Comparison of crystals that contain antimony by mean nearest-neighbour distance and formation energy

For 13 crystals that contain antimony, the table gives the mean nearest-neighbour distance and formation energy. These are calculated values, obtained with PBE in VASP. The mean atomic mass column is derived from the formula and is not a computed property.

```
crystal        structure  mean atomic mass (u)  mean nearest-neighbour distance (Å)  formation energy (eV/atom)
TaSbN2O             Fmmm                    69                               2.0770                     −0.7618
AlGa5Sb3As2P          Pm                    77                               2.5108                     −0.2351
Al2SbP2N           I-4m2                    42                               2.2269                     −0.2207
Ga6BiSbAs4        Pmn2_1                    87                               2.5484                     −0.2119
Pt6GeSb             I4mm                   171                               2.7607                     −0.1774
Ge2Sb2TeSe2S2         Cm                    82                               2.5856                     −0.1617
Al4GaInSb6          P3m1                    85                               2.7047                     −0.1441
AlGaIn2Sb4            Pm                   102                               2.7353                     −0.1128
Ba3Mg2Ta3Sb10       Amm2                   123                               2.9648                     −0.0930
In8AuSb             C222                   124                               2.9160                     −0.0469
AlGaBi4Sb6            Pm                   139                               2.8677                      0.0474
B3SbAs2               Cc                    51                               2.1117                      0.1473
Sn3Sb4            P6_3/m                   120                               2.9131                      0.1822
```

Looking down the table, you will see that a larger mean nearest-neighbour distance mostly comes with a higher mean atomic mass, although not in every case. Compare Pt6GeSb with Ba3Mg2Ta3Sb10. The mean atomic mass is 171 u for Pt6GeSb and 123 u for Ba3Mg2Ta3Sb10, so Pt6GeSb has the higher mean atomic mass. Even so, its mean nearest-neighbour distance is smaller: 2.7607 Å against 2.9648 Å. At 2.9648 Å, Ba3Mg2Ta3Sb10 tops the table in mean nearest-neighbour distance, while TaSbN2O sits at the bottom with 2.0770 Å.